The table that follows gives calculated values of density of states near the Fermi level and mean nearest-neighbour distance for 14 crystals of three elements. All calculations were run in SIESTA with LDA.

| crystal | structure | DOS within 0.2 eV of the Fermi level (states/eV per atom) | mean nearest-neighbour distance (Å) |
|---|---|---|---|
| Ga3Sb2P | P3m1 | 0.045 | 2.4903 |
| InBAs2 | R3m | 0.093 | 2.2220 |
| SrSbO3 | cubic perovskite | 0.140 | 2.2527 |
| ZrHfC2 | R-3m | 0.148 | 2.2988 |
| Cu2GeSe3 | Imm2 | 0.159 | 2.3767 |
| BaNbO3 | cubic perovskite | 0.232 | 2.1939 |
| Ta2NbC3 | Immm | 0.306 | 2.2031 |
| Cd3Te2Se | P-3m1 | 0.382 | 2.8995 |
| Ta3VSi4 | Pmm2 | 0.395 | 2.5663 |
| TaWSe4 | P2/m | 0.501 | 2.5590 |
| TiSnTe4 | P-3m1 | 0.526 | 2.8493 |
| TaAsI | P3m1 | 0.672 | 2.6475 |
| SrPtAs | P6_3/mmc | 0.713 | 2.7242 |
| YNbSe4 | P-6m2 | 1.174 | 2.7086 |

Broadly speaking, mean nearest-neighbour distance and density of states near the Fermi level move together: the crystals whose mean nearest-neighbour distance is larger mostly show a higher density of states near the Fermi level. Counter to this trend, the mean nearest-neighbour distance of Ga3Sb2P (2.4903 Å) is larger than that of BaNbO3 (2.1939 Å), and yet the density of states near the Fermi level of Ga3Sb2P (0.045 states/eV per atom) is lower than that of BaNbO3 (0.232 states/eV per atom).